Crystals of space group Imm2 that contain phosphorus and their computed band gap, density, mean nearest-neighbour distance and formation energy

The table below covers 13 crystals of space group Imm2 that contain phosphorus. For each one it gives the band gap, density, mean nearest-neighbour distance and formation energy as I computed them with PBE+D3(BJ) in CP2K 2026.2.

```
crystal,band gap (eV),density (g/cm³),mean nearest-neighbour distance (Å),formation energy (eV/atom)
In5As3P2,0.0,5.18,2.59,-0.1858
GaIn2As2P,0.0,5.17,2.52,-0.1962
GaIn4As3P2,0.0,5.14,2.52,-0.2139
GaSb2As2P,0.0,5.08,2.56,0.1906
Ga2In3As3P2,0.0,5.08,2.48,-0.2345
GaIn2AsP2,0.5,4.86,2.45,-0.2665
In5AsP4,0.3,4.86,2.57,-0.2171
Ga5As3P2,0.8,4.80,2.40,-0.3605
B3SbP2,0.6,4.49,1.99,-0.1274
AlGaInP3,1.5,3.83,2.40,-0.3949
Al5AsP4,1.5,2.67,2.37,-0.5883
AlB7P8,0.2,2.24,1.88,0.1576
Na3PN2O6,2.4,2.17,1.62,-1.1980
```

Of all the entries, In5As3P2 comes out with the highest density (5.18 g/cm³), while the lowest density belongs to Na3PN2O6 (2.17 g/cm³). I see a tendency for a higher density to come with a larger mean nearest-neighbour distance, with a few entries that don't follow it.

I'd point to GaIn2As2P and In5AsP4 as one exception. The density is 5.17 g/cm³ for GaIn2As2P and 4.86 g/cm³ for In5AsP4, while the mean nearest-neighbour distance is 2.52 Å for GaIn2As2P and 2.57 Å for In5AsP4, so the mean nearest-neighbour distance of GaIn2As2P is smaller despite its higher density. I get a mean density of 2.91 g/cm³ for the 3 crystals that contain aluminium and 4.68 g/cm³ for all others. I would expect the measured band gaps to be larger, since PBE+D3(BJ) usually underestimates them.